The density of states near the Fermi level, lattice parameter a and Fermi velocity shown in the table for 12 crystals of space group F-43m that contain palladium are not measured but computed, using PBEsol as implemented in GPAW 26.7.0. The mean atomic mass requires no calculation of the crystal at all, since it follows from the formula.

| crystal | DOS within 0.2 eV of the Fermi level (states/eV per atom) | mean atomic mass (u) | a (Å) | mean Fermi velocity (×10⁵ m/s) |
|---|---|---|---|---|
| Li2PdSb | 0.31 | 60.5 | 6.3060 | 8.093 |
| CuAgPdSn | 0.32 | 99.1 | 6.3365 | 10.374 |
| InAgAuPd | 0.32 | 131.5 | 6.4855 | 11.566 |
| Li2GaPd | 0.36 | 47.5 | 6.0351 | 8.565 |
| Li2InPd | 0.37 | 58.8 | 6.3182 | 8.867 |
| Li2AlPd | 0.37 | 36.8 | 6.0585 | 8.417 |
| TiAlAgPd | 0.54 | 72.3 | 6.2586 | 2.411 |
| LaCdCuPd | 0.54 | 105.3 | 6.8553 | 5.530 |
| TiGaAgPd | 0.57 | 83.0 | 6.2483 | 3.073 |
| TiInAgPd | 0.60 | 94.2 | 6.4322 | 3.152 |
| FePd2Pt | 0.79 | 115.9 | 6.1214 | 3.017 |
| ZrHfAlPd | 1.56 | 100.8 | 6.5891 | 2.278 |

ZrHfAlPd stands out with a density of states near the Fermi level of 1.56 states/eV per atom, the highest in the table, while the density of states near the Fermi level of Li2PdSb, at 0.31 states/eV per atom, is the lowest. The table suggests that the Fermi velocity runs against the density of states near the Fermi level, so that a higher density of states near the Fermi level generally goes along with a lower Fermi velocity. A counterexample is provided by Li2InPd, whose density of states near the Fermi level of 0.37 states/eV per atom is higher than the 0.31 states/eV per atom of Li2PdSb, while its Fermi velocity (8.867 ×10⁵ m/s) is nevertheless higher than the 8.093 ×10⁵ m/s of Li2PdSb.

Calculations of this kind do not show whether all of these crystals can actually be made, and some of them exist only on paper.